For this exercise I calculated the formation energy and band gap of 13 crystals of three elements with PBEsol+D3(BJ), running the unnamed code, and collected the results in the table below. I did not calculate the mean atomic mass. It comes directly from the chemical formula.

<table>
<tr><th>crystal</th><th>structure</th><th>mean atomic mass (u)</th><th>formation energy (eV/atom)</th><th>band gap (eV)</th></tr>
<tr><td>AlInO3</td><td>R32</td><td>38</td><td>-2.34</td><td>2.611</td></tr>
<tr><td>Sn2CO6</td><td>C222</td><td>38</td><td>-1.12</td><td>1.763</td></tr>
<tr><td>AlCuS2</td><td>P6_3/mmc</td><td>39</td><td>-0.77</td><td>1.177</td></tr>
<tr><td>GaInO3</td><td>R32</td><td>47</td><td>-1.80</td><td>1.747</td></tr>
<tr><td>SrSnO3</td><td>cubic perovskite</td><td>51</td><td>-2.39</td><td>1.603</td></tr>
<tr><td>Mg2Al2Se5</td><td>P-3m1</td><td>55</td><td>-0.99</td><td>1.336</td></tr>
<tr><td>AgGaS2</td><td>I-42d</td><td>60</td><td>-0.58</td><td>1.026</td></tr>
<tr><td>HfTiC2</td><td>Pmmn</td><td>63</td><td>-0.95</td><td>0.000</td></tr>
<tr><td>HfTiSi2</td><td>P2_1/m</td><td>71</td><td>-0.95</td><td>0.000</td></tr>
<tr><td>HfTiGe2</td><td>P2_1/m</td><td>93</td><td>-0.77</td><td>0.000</td></tr>
<tr><td>Sb2Te2S</td><td>R3m</td><td>106</td><td>-0.18</td><td>0.216</td></tr>
<tr><td>Hg4TeS3</td><td>P-43m</td><td>128</td><td>-0.18</td><td>0.000</td></tr>
<tr><td>Hg4Te3S</td><td>P-43m</td><td>152</td><td>-0.09</td><td>0.000</td></tr>
</table>

No crystal in the table has a formation energy above that of Hg4Te3S (-0.09 eV/atom) or below that of SrSnO3 (-2.39 eV/atom). A higher mean atomic mass tends to come with a higher formation energy here, although the pattern is not strict. Among the exceptions I count SrSnO3 and Sn2CO6. Here the crystal with the higher mean atomic mass, SrSnO3 (51 u against 38 u), has the lower formation energy (-2.39 eV/atom against -1.12 eV/atom). Mg2Al2Se5 and AlCuS2 do not follow the tendency either: Mg2Al2Se5 has the higher mean atomic mass (55 u against 39 u), yet its formation energy is lower (-0.99 eV/atom against -0.77 eV/atom). Among the 4 crystals that contain oxygen, the formation energy averages -1.91 eV/atom. The remaining crystals average -0.61 eV/atom. With PBEsol+D3(BJ), calculated band gaps usually come out smaller than the measured values.